Here are 10 films with (11-20) faces. Their density of states near the Fermi level and work function were calculated with PBE in GPAW 26.7.0. The crystal structures used here were relaxed with PBEsol first.

| crystal | crystal structure | film | DOS within 0.2 eV of the Fermi level (states/eV per atom) | work function (eV) |
|---|---|---|---|---|
| Ag2F(11-20) | CdI2 type | 4.4 Å | 0.23 | 4.368 |
| HfSn(11-20) | R-3m | 11.2 Å | 0.85 | 3.549 |
| AlAg(11-20) | R-3m | 10.2 Å | 0.38 | 4.260 |
| Li2Pt(11-20) | P6/mmm | 10.4 Å | 0.26 | 3.528 |
| LuZrHf2(11-20) | P-6m2 | 9.7 Å | 1.09 | 3.086 |
| PtSb2(11-20) | P-3m1 | 3.9 Å | 0.34 | 4.502 |
| Si3Ge2C(11-20) | P3m1 | 5.4 Å | 0.40 | 4.745 |
| BaSi2(11-20) | P6/mmm | 8.2 Å | 0.30 | 3.180 |
| VP(11-20) | NiAs type | 12.4 Å | 0.77 | 4.408 |
| TaN(11-20) | WC type | 4.4 Å | 1.01 | 4.172 |

Si3Ge2C(11-20) tops the table in work function with 4.745 eV, while LuZrHf2(11-20) sits at the bottom with 3.086 eV. I see no consistent link between the density of states near the Fermi level and the work function in these data.